In the following table, 13 crystals of four elements are compared by their linear thermal expansion coefficient at 300 K, bulk modulus and refractive index, each value calculated with PBEsol in VASP.

```
crystal            linear thermal expansion at 300 K (×10⁻⁶/K)  bulk modulus (GPa)  long-wavelength refractive index
AlGaInP3 (Imm2)                                              4               78.88                             3.162
AlGa2AsP2 (I-4m2)                                            5               80.17                             3.255
YScP2O8 (I-4m2)                                              5              153.15                             1.899
Al2InCu3O6 (C2/m)                                            6              163.53                             2.356
CaCdC2O6 (R-3)                                               8               90.91                             1.755
YScIn2N4 (R-3m)                                             10              183.51                             3.005
Y2ScGaN4 (R-3m)                                             11              186.99                             3.223
BaSrMo2O8 (I-4)                                             13               67.16                             1.927
SrMo2PbO8 (I-4)                                             14               73.35                             2.142
WMoPb2O8 (I-4)                                              15               74.59                             2.303
Na2In2SeS3 (Cm)                                             19               48.48                             2.529
Ca6As2PI3 (C2/m)                                            19               34.78                             2.544
K2Mg2SbP (Imma)                                             22               25.10                             2.631
```

A tendency can be seen for the bulk modulus to be lower in crystals whose linear thermal expansion coefficient at 300 K is larger. Y2ScGaN4 and AlGaInP3 run against this tendency: the linear thermal expansion coefficient at 300 K of Y2ScGaN4 is larger (11 ×10⁻⁶/K against 4 ×10⁻⁶/K), yet its bulk modulus is higher (186.99 GPa against 78.88 GPa). Another counterexample is provided by YScIn2N4 and AlGa2AsP2. With 10 ×10⁻⁶/K, YScIn2N4 has a larger linear thermal expansion coefficient at 300 K than AlGa2AsP2, which has 5 ×10⁻⁶/K, but the bulk modulus of YScIn2N4, 183.51 GPa, is higher than that of AlGa2AsP2, 80.17 GPa. Averaged over the 3 crystals that contain aluminium, the linear thermal expansion coefficient at 300 K is 5 ×10⁻⁶/K. For the remaining crystals the mean is 14 ×10⁻⁶/K. Some of these crystals exist only on paper, and calculations like these do not show which of them can be made.